**Outward shift of the neighbours, maximum shift of a host atom and defect formation energy of rhodium vacancies**

For 13 rhodium vacancies, the outward shift of the neighbours, maximum shift of a host atom and defect formation energy were calculated with PBE in VASP, and the results are collected below.

```json
[
  {"crystal": "AlRhRu", "crystal structure": "I4mm", "defect": "Rh vacancy, cell of 26 atoms", "mean outward shift of neighbours (Å)": 0.0, "max. shift of a host atom (Å)": 0.117, "defect formation energy (eV)": 1.73},
  {"crystal": "RhF3", "crystal structure": "R-3c", "defect": "Rh vacancy, cell of 31 atoms", "mean outward shift of neighbours (Å)": 0.1, "max. shift of a host atom (Å)": 0.140, "defect formation energy (eV)": 3.40},
  {"crystal": "Rh3Mo", "crystal structure": "P6_3/mmc", "defect": "Rh vacancy, cell of 23 atoms", "mean outward shift of neighbours (Å)": 0.0, "max. shift of a host atom (Å)": 0.070, "defect formation energy (eV)": 1.96},
  {"crystal": "LiAl2Rh", "crystal structure": "I4/mmm", "defect": "Rh vacancy, +2% biaxial strain in the (001) plane, cell of 31 atoms", "mean outward shift of neighbours (Å)": 0.0, "max. shift of a host atom (Å)": 0.053, "defect formation energy (eV)": 3.15},
  {"crystal": "Ti2Al2RhRu3", "crystal structure": "I-4m2", "defect": "Rh vacancy, cell of 31 atoms", "mean outward shift of neighbours (Å)": 0.0, "max. shift of a host atom (Å)": 0.068, "defect formation energy (eV)": 2.80},
  {"crystal": "Al2Rh", "crystal structure": "P4/mmm", "defect": "Rh vacancy, cell of 23 atoms", "mean outward shift of neighbours (Å)": 0.0, "max. shift of a host atom (Å)": 0.084, "defect formation energy (eV)": 0.72},
  {"crystal": "Al4RhIr", "crystal structure": "I4/mmm", "defect": "Rh vacancy, cell of 23 atoms", "mean outward shift of neighbours (Å)": 0.0, "max. shift of a host atom (Å)": 0.088, "defect formation energy (eV)": 2.77},
  {"crystal": "Al4CuRh", "crystal structure": "I422", "defect": "Rh vacancy, cell of 23 atoms", "mean outward shift of neighbours (Å)": 0.0, "max. shift of a host atom (Å)": 0.136, "defect formation energy (eV)": 2.73},
  {"crystal": "Rh6GePb", "crystal structure": "P-6m2", "defect": "Rh vacancy (site 2 of 2), cell of 23 atoms", "mean outward shift of neighbours (Å)": 0.0, "max. shift of a host atom (Å)": 0.213, "defect formation energy (eV)": 0.63},
  {"crystal": "MgRh2O4", "crystal structure": "spinel", "defect": "Rh vacancy, cell of 27 atoms", "mean outward shift of neighbours (Å)": 0.2, "max. shift of a host atom (Å)": 0.245, "defect formation energy (eV)": 1.00},
  {"crystal": "Rh3IrO8", "crystal structure": "C2/m", "defect": "Rh vacancy (site 2 of 2), cell of 23 atoms", "mean outward shift of neighbours (Å)": 0.1, "max. shift of a host atom (Å)": 0.191, "defect formation energy (eV)": 4.51},
  {"crystal": "Zr2Rh3Mo", "crystal structure": "R-3m", "defect": "Rh vacancy, cell of 23 atoms", "mean outward shift of neighbours (Å)": 0.0, "max. shift of a host atom (Å)": 0.122, "defect formation energy (eV)": 2.78},
  {"crystal": "RhO2", "crystal structure": "P4_2/mnm", "defect": "Rh vacancy, cell of 23 atoms", "mean outward shift of neighbours (Å)": 0.1, "max. shift of a host atom (Å)": 0.111, "defect formation energy (eV)": 2.30}
]
```

Sorting the crystals by outward shift of the neighbours leaves their defect formation energy without any recognisable pattern. Among these crystals, the Rh vacancy in Rh6GePb has the lowest defect formation energy, 0.63 eV, and the Rh vacancy in Rh3IrO8 the highest, 4.51 eV. The defects are neutral, and their energies refer to atoms exchanged with the pure elements.